## Boron-doped crystals: distance to the site's neighbours, change in volume per atom and maximum gap near the Fermi level

The table below gives distance to the site's neighbours, change in volume per atom and maximum gap near the Fermi level for 12 boron-doped crystals, all calculated with r2SCAN using the unnamed plane-wave code.

| crystal | crystal structure | defect | mean distance to neighbours (Å) | change in volume (%) | max. gap near the Fermi level (eV) |
|---|---|---|---|---|---|
| Cu2ZnSnS4 | I-4 | B-doped, cell of 32 atoms | 1.9843 | -4.9 | 0.8 |
| SiO2 | P3_221 | B-doped, cell of 27 atoms | 1.4621 | -3.6 | 6.2 |
| Si7Ge3 | Cm | B-doped, cell of 30 atoms | 2.0773 | -3.1 | 0.8 |
| GaSb | zinc blende | B-doped, cell of 32 atoms | 2.3563 | -2.7 | 0.4 |
| MgCu2SiS4 | Pmn2_1 | B-doped, cell of 32 atoms | 1.9507 | -2.3 | 2.4 |
| Zn3Ga2Se6 | R3 | B-doped, cell of 33 atoms | 2.1282 | -2.2 | 1.5 |
| MgSiO3 | C2/c | B-doped, cell of 40 atoms | 1.5009 | -2.1 | 4.8 |
| ZnS | P6_3mc | B-doped, cell of 36 atoms | 1.9747 | -1.8 | 2.4 |
| Zn3Hg3Te2Se3S | P31m | B-doped, cell of 36 atoms | 2.2090 | -1.3 | 0.3 |
| ZrSiC2 | P3m1 | B-doped, cell of 48 atoms | 2.0593 | 1.0 | 0.5 |
| CO2 | P3_121 | B-doped, cell of 54 atoms | 1.4536 | 1.2 | 7.0 |
| BaO2 | I4/mmm | B-doped, cell of 24 atoms | 1.2940 | 3.7 | 2.2 |

Of all entries, B-doped GaSb has the largest distance to the site's neighbours, at 2.3563 Å, and B-doped BaO2 has the smallest, at 1.2940 Å. Crystals with a larger maximum gap near the Fermi level mostly have a smaller distance to the site's neighbours, though not in every case. One case against the trend: for B-doped MgSiO3 the maximum gap near the Fermi level is 4.8 eV and the distance to the site's neighbours is 1.5009 Å, for B-doped BaO2 the maximum gap near the Fermi level is 2.2 eV and the distance to the site's neighbours is 1.2940 Å. The larger maximum gap near the Fermi level here comes with the larger distance to the site's neighbours. For the crystals that contain oxygen, 4 in all, the distance to the site's neighbours averages 1.4276 Å. For the remaining ones it averages 2.0925 Å.